**Table of maximum atomic spin moment, degree of spin polarisation near the Fermi level, density of states near the Fermi level and mean nearest-neighbour distance for crystals of three elements**

Using VASP 6.6.1 with PBEsol, maximum atomic spin moment, degree of spin polarisation near the Fermi level, density of states near the Fermi level and mean nearest-neighbour distance were calculated for 11 crystals of three elements. The table gives the results.

| crystal | structure | max. spin moment of an atom (μB) | degree of spin polarisation (%) | DOS within 0.2 eV of the Fermi level (states/eV per atom) | mean nearest-neighbour distance (Å) |
|---|---|---|---|---|---|
| Li4MoO4 | I4/m | 0.432 | 56.3 | 0.3 | 1.91 |
| Mn2NCl | P3m1 | 2.931 | 63.2 | 0.8 | 1.95 |
| SmNiO3 | cubic perovskite | 5.100 | 87.0 | 1.4 | 2.02 |
| Mn3ZnN | Pm-3m | 1.288 | 16.2 | 0.8 | 2.02 |
| Co6NiPt | Pmm2 | 1.693 | 63.1 | 0.9 | 2.44 |
| Mn6AlGa | Cmmm | 2.512 | 48.1 | 0.9 | 2.53 |
| Ga4CoIr3 | Im-3m | 0.577 | 33.7 | 0.4 | 2.59 |
| DyLuFe4 | F-43m | 5.011 | 57.5 | 2.0 | 2.63 |
| EuZnGe | Immm | 6.518 | 90.9 | 1.7 | 2.70 |
| GdMgIr4 | F-43m | 6.790 | 7.1 | 0.9 | 2.77 |
| HoPtSb | half-Heusler | 3.645 | 89.4 | 2.1 | 2.83 |

At 2.1 states/eV per atom, the density of states near the Fermi level of HoPtSb is the highest in the set, while Li4MoO4 sits at the bottom with 0.3 states/eV per atom. In general, maximum atomic spin moment and density of states near the Fermi level go up together here, with a few departures. Compare GdMgIr4 with HoPtSb. The maximum atomic spin moment of GdMgIr4 is 6.790 μB, that of HoPtSb 3.645 μB, and yet the density of states near the Fermi level of GdMgIr4 (0.9 states/eV per atom) is lower than that of HoPtSb (2.1 states/eV per atom).